The table lists Drude plasma energy, density of states near the Fermi level and product of resistivity and mean free path for 6 crystals with the bcc structure. All values were calculated with WC in FLEUR. These calculations start from structures relaxed with PBEsol.

| crystal | Drude plasma energy (eV) | DOS within 0.2 eV of the Fermi level (states/eV per atom) | resistivity × mean free path (×10⁻¹⁶ Ω m²) |
|---|---|---|---|
| V | 8.5 | 1.718 | 3.350 |
| Nb | 9.4 | 1.493 | 3.850 |
| Cr | 7.4 | 0.681 | 5.716 |
| Mo | 8.8 | 0.616 | 5.827 |
| W | 7.8 | 0.467 | 7.821 |
| Tl | 8.7 | 0.446 | 9.074 |

No crystal here exceeds Tl in product of resistivity and mean free path, at 9.074 ×10⁻¹⁶ Ω m². None falls below V, at 3.350 ×10⁻¹⁶ Ω m². The order by product of resistivity and mean free path is the order by density of states near the Fermi level turned upside down.